### Band gaps for a set of crystals that contain magnesium

The table below lists the band gaps of 6 crystals that contain magnesium, calculated with TPSS in VASP. All structures were relaxed with rev-vdW-DF2 before these calculations were carried out. The mean atomic mass in the table is not a result of the calculations but follows directly from the formula.

```json
[
  {"crystal": "MgHf2GeO6", "structure": "R3", "mean atomic mass (u)": 55.0, "band gap (eV)": 3.0},
  {"crystal": "MgInH2N", "structure": "P-6m2", "mean atomic mass (u)": 31.0, "band gap (eV)": 0.0},
  {"crystal": "Mg2CuCl2O2", "structure": "I4/mmm", "mean atomic mass (u)": 30.7, "band gap (eV)": 0.0},
  {"crystal": "MgGeSn2O6", "structure": "R3", "mean atomic mass (u)": 43.0, "band gap (eV)": 2.0},
  {"crystal": "MgTi2GeO6", "structure": "R3", "mean atomic mass (u)": 28.9, "band gap (eV)": 1.7},
  {"crystal": "MgSi2GeO6", "structure": "R3", "mean atomic mass (u)": 24.9, "band gap (eV)": 3.2}
]
```

In this set of crystals, band gap and mean atomic mass do not appear to be related in any clear way.